The elastic constant C13 and mean nearest-neighbour distance of 8 crystals of three elements are collected here. Each value is the result of a calculation with PBEsol in the unnamed code.

```
crystal	C13 (GPa)	mean nearest-neighbour distance (Å)
ZrTaF6 (Fm-3m)	21.27	2.04
In2Ni3Pd (P-6m2)	80.93	2.53
TaSiSb (P4/nmm)	89.10	2.69
HfCdO3 (R3c)	130.14	2.08
InAg2Au (P-3m1)	87.74	2.87
Zn8Se3S5 (P3m1)	43.36	2.34
Cu2AuSn (P3m1)	100.15	2.59
TaNb5N6 (P-6m2)	181.21	2.19
```

Knowing the mean nearest-neighbour distance of a crystal here says little about its elastic constant C13. The mean nearest-neighbour distance is largest for InAg2Au, at 2.87 Å, and smallest for ZrTaF6, at 2.04 Å.